The table lists the formation energy and mean nearest-neighbour distance of 16 crystals that contain hafnium, as calculated with r2SCAN in VASP 6.6.1.

```
crystal     structure  formation energy (eV/atom)  mean nearest-neighbour distance (Å)
Hf5Ta           P-62m                        0.09                               3.0640
Sr2HfSe4       I4/mmm                       -1.88                               2.7130
Zr3HfS8         P-43m                       -1.58                               2.5330
Hf2V2Si3Ge         Pm                       -0.51                               2.4983
HfSn3S8         I-42m                       -0.61                               2.4716
HfF2           I4/mmm                       -2.43                               2.2917
Hf2CN            P2/m                       -1.66                               2.2743
Zr2HfN2          P2/m                       -1.66                               2.2728
Hf4TiC5          Immm                       -1.12                               2.2728
HfGeN2         P4/mmm                       -0.62                               2.2661
HfNbPb2O6       Fm-3m                       -2.50                               2.1977
HfTa7N8          Cmmm                       -1.11                               2.1829
HfPbO3            R3m                       -2.86                               2.1106
BaHfTi2O6      P4/mmm                       -3.01                               2.0727
HfTiO4           Pmmm                       -3.58                               2.0007
HfWO5            I4mm                       -2.79                               1.8673
```

In general, the formation energy is higher where the mean nearest-neighbour distance is larger. An exception is seen for Sr2HfSe4 and HfGeN2: Sr2HfSe4 has the larger mean nearest-neighbour distance of the two (2.7130 Å against 2.2661 Å), yet its formation energy is lower (-1.88 eV/atom against -0.62 eV/atom).

A second departure is seen between HfF2 and HfTa7N8. The mean nearest-neighbour distance is larger for HfF2 (2.2917 Å) than for HfTa7N8 (2.1829 Å), whereas the formation energy is lower for HfF2 (-2.43 eV/atom) than for HfTa7N8 (-1.11 eV/atom). Although the mean nearest-neighbour distance is almost equal for HfF2 (2.2917 Å) and HfGeN2 (2.2661 Å), the formation energy differs clearly, at -2.43 eV/atom against -0.62 eV/atom.